The table lists the electron affinity and band gap of 7 films that contain oxygen, calculated with vdW-DF-cx in SIESTA 5.4.2. All calculations start from structures relaxed with PBEsol.

| crystal | crystal structure | film | electron affinity (eV) | band gap (eV) |
|---|---|---|---|---|
| TaVO5(010) | P2_1/m | 7.4 Å | 4.8 | 1.649 |
| InAgO2(11-20) | R-3m | 6.6 Å | 4.6 | 0.601 |
| Ge2N2O(110) | Cmc2_1 | 9.8 Å | 4.6 | 1.960 |
| MgZn3O4(010) | Cm | 8.1 Å | 4.0 | 1.881 |
| Y2SO2(11-20) | P-3m1 | 7.5 Å | 1.8 | 2.530 |
| La2O3(001) | P-3m1 | 6.0 Å | 1.4 | 4.076 |
| ZrO2(010) | P2_1/c | 7.8 Å | 1.3 | 2.303 |

At the two ends of the band gap range are La2O3(001), with 4.076 eV, and InAgO2(11-20), with 0.601 eV. The electron affinity and the band gap tend to move in opposite directions: where the electron affinity is larger, the band gap is usually smaller. Compare TaVO5(010) and InAgO2(11-20): the electron affinity of TaVO5(010) is larger (4.8 eV against 4.6 eV), while its band gap of 1.649 eV is larger than the 0.601 eV of InAgO2(11-20).